## Computed maximum gap near the Fermi level, defect formation energy and maximum shift of a host atom for point defects in crystals that contain sulfur

The table lists the maximum gap near the Fermi level, defect formation energy and maximum shift of a host atom of 9 point defects in crystals that contain sulfur, calculated with r2SCAN+D3(BJ) in VASP 6.6.1.

```
crystal    crystal structure                                               defect  max. gap near the Fermi level (eV)  defect formation energy (eV)  max. shift of a host atom (Å)
TaReMo2S8               Pmm2    Ta-on-Mo antisite (site 2 of 2), cell of 24 atoms                               0.463                          -0.6                           0.03
Ga4Se3S                 P3m1     S-on-Se antisite (site 4 of 6), cell of 48 atoms                               1.444                          -0.3                           0.05
In4Se3S                 P3m1                   Se-on-S antisite, cell of 32 atoms                               0.947                           0.1                           0.04
Mo4TeSeS6                 Cm     Se-on-S antisite (site 4 of 6), cell of 24 atoms                               0.674                           0.4                           0.03
Sb4Se3S3                  Pm                     S interstitial, cell of 41 atoms                               1.223                           0.7                           0.94
HfSeS                   P3m1                     S interstitial, cell of 46 atoms                               0.679                           1.1                           1.06
BiSI                    Pnma                     S interstitial, cell of 25 atoms                               1.509                           1.3                           0.72
ZnIn2S4                  R3m  S vacancy (next to 3 In and 1 Zn), cell of 27 atoms                               1.034                           2.3                           1.46
Hg2SO4                  P2/c                         Hg vacancy, cell of 27 atoms                               2.024                           2.4                           0.59
```

Of all entries, the defect formation energy is highest for the Hg vacancy in Hg2SO4, at 2.4 eV, and lowest for the Ta-on-Mo antisite in TaReMo2S8, at -0.6 eV. A larger maximum shift of a host atom is, for the most part, accompanied by a higher defect formation energy. The S interstitial in HfSeS and the Hg vacancy in Hg2SO4 run against this tendency. The maximum shift of a host atom of the S interstitial in HfSeS is larger (1.06 Å against 0.59 Å), yet its defect formation energy is lower (1.1 eV against 2.4 eV). A mean defect formation energy of 0.4 eV is found for the 5 entries that contain selenium, as against 1.3 eV for the others. The defects considered are neutral. Their energies are given for exchange of atoms with the pure elements.